The table below lists the density of states near the Fermi level and change in volume per atom of 11 point defects in crystals that contain iridium, all calculated with PBE in VASP 6.6.1.

| crystal | crystal structure | defect | DOS within 0.4 eV of the Fermi level (states/eV per atom) | change in volume (%) |
|---|---|---|---|---|
| PdPt2IrSi4 | Pm | 12.5% Al | 0.23 | 0.55 |
| Ni3IrSi4 | Pm | 25% Al | 0.29 | 0.10 |
| Ir5Sn7 | I4mm | 14.3% Sb | 0.29 | 0.40 |
| Al2Ir | P4/mmm | Ni-doped, cell of 24 atoms | 0.35 | -1.06 |
| IrWO4 | Cmmm | Sc-doped, cell of 24 atoms | 0.35 | 0.71 |
| Al4CuIr | R-3m | Pt-doped, cell of 24 atoms | 0.37 | 0.29 |
| TiIrO4 | Cmmm | In-doped, cell of 24 atoms | 0.38 | 2.37 |
| Al8Cu3Ir | C222 | 12.5% Zn | 0.38 | 0.00 |
| Ni5Pt2IrSi4 | P3m1 | 6.67% Ag | 0.43 | 1.27 |
| KIr4O8 | I4/m | 6.25% F | 0.48 | 0.14 |
| Cu3Pt2Ir | P3m1 | 25% Ga | 0.76 | -0.42 |

Knowing the change in volume per atom of a crystal here tells us little about its density of states near the Fermi level. Of the crystals in the table, Cu3Pt2Ir with 25% Ga has the highest density of states near the Fermi level, at 0.76 states/eV per atom, and PdPt2IrSi4 with 12.5% Al has the lowest density of states near the Fermi level, at 0.23 states/eV per atom. The 3 crystals that contain copper have a mean density of states near the Fermi level of 0.50 states/eV per atom, the others one of 0.35 states/eV per atom.